### Numerical results for crystals of space group Cmmm: band gaps

For 6 crystals of space group Cmmm, the band gaps were calculated with PBEsol, using CP2K, and are listed below. The geometries had been relaxed with r2SCAN before the present calculations. The mean atomic mass is taken from the formula, not calculated.

```
crystal,mean atomic mass (u),band gap (eV)
HfSiGe2O8,40,2.2
ZrSiGe2O8,33,2.0
TiSiGe2O8,29,1.6
Ba3Ge4,100,0.0
Al6NiCu2Ru3,54,0.0
Al4CoCu2Pt,61,0.0
```

In most cases, a larger band gap goes with a lower mean atomic mass. HfSiGe2O8 and TiSiGe2O8 depart from this tendency. The band gap of HfSiGe2O8 is larger (2.2 eV against 1.6 eV), but its mean atomic mass is higher (40 u against 29 u). Averaged over the 3 crystals that contain oxygen, the band gap is 1.9 eV. For the remaining crystals it is 0.0 eV. In the series TiSiGe2O8 1.6 eV, ZrSiGe2O8 2.0 eV, HfSiGe2O8 2.2 eV, one element moves down a group of the periodic table, and the band gap rises at every step.